The table lists the density and lattice parameter a of 10 crystals with the diamond structure. All values were calculated with RPBE in VASP.

```
crystal,density (g/cm³),a (Å)
Ir,14.6,5.596
Pt,13.1,5.823
W,12.0,5.874
Ta,10.3,6.161
Ru,8.1,5.489
Pb,7.5,7.165
Mo,6.8,5.733
Nb,5.9,5.947
Zr,4.7,6.378
B,2.1,4.076
```

- The density ranges from 2.1 g/cm³ for B to 14.6 g/cm³ for Ir.
- In this table the lattice parameter a and the density show no clear relation.
- W and Nb have nearly the same lattice parameter a: 5.874 Å and 5.947 Å. Their densities differ clearly: 12.0 g/cm³ and 5.9 g/cm³.